**Point defects in crystals that contain germanium: density of states near the Fermi level and change in volume per atom**

I calculated the density of states near the Fermi level and change in volume per atom for 8 point defects in crystals that contain germanium with LDA, using the unnamed plane-wave code, and list the results below.

```json
[
  {"crystal": "SiGe2C", "crystal structure": "R3m", "defect": "Sb-doped, cell of 28 atoms", "DOS within 0.4 eV of the Fermi level (states/eV per atom)": 0.2, "change in volume (%)": 3.2},
  {"crystal": "Ni4Si3Ge", "crystal structure": "Pm", "defect": "Pb-doped, cell of 32 atoms", "DOS within 0.4 eV of the Fermi level (states/eV per atom)": 0.3, "change in volume (%)": 2.6},
  {"crystal": "GeSn", "crystal structure": "zinc blende", "defect": "12.5% In", "DOS within 0.4 eV of the Fermi level (states/eV per atom)": 0.2, "change in volume (%)": -0.3},
  {"crystal": "CoNiGe2", "crystal structure": "Pmc2_1", "defect": "12.5% Li", "DOS within 0.4 eV of the Fermi level (states/eV per atom)": 0.4, "change in volume (%)": 0.5},
  {"crystal": "GeSn3", "crystal structure": "P2/m", "defect": "16.7% Ga", "DOS within 0.4 eV of the Fermi level (states/eV per atom)": 0.3, "change in volume (%)": -5.7},
  {"crystal": "BaGe", "crystal structure": "Cmcm", "defect": "K-doped, cell of 32 atoms", "DOS within 0.4 eV of the Fermi level (states/eV per atom)": 0.4, "change in volume (%)": -0.1},
  {"crystal": "Pt2SiGe", "crystal structure": "Pmc2_1", "defect": "Ga-doped, cell of 32 atoms", "DOS within 0.4 eV of the Fermi level (states/eV per atom)": 0.2, "change in volume (%)": -0.3},
  {"crystal": "SiGe2Sn", "crystal structure": "P3m1", "defect": "Nb-doped, +2% biaxial strain in the (0001) plane, cell of 36 atoms", "DOS within 0.4 eV of the Fermi level (states/eV per atom)": 0.2, "change in volume (%)": 0.1}
]
```

I see no clear relation between change in volume per atom and density of states near the Fermi level in this table.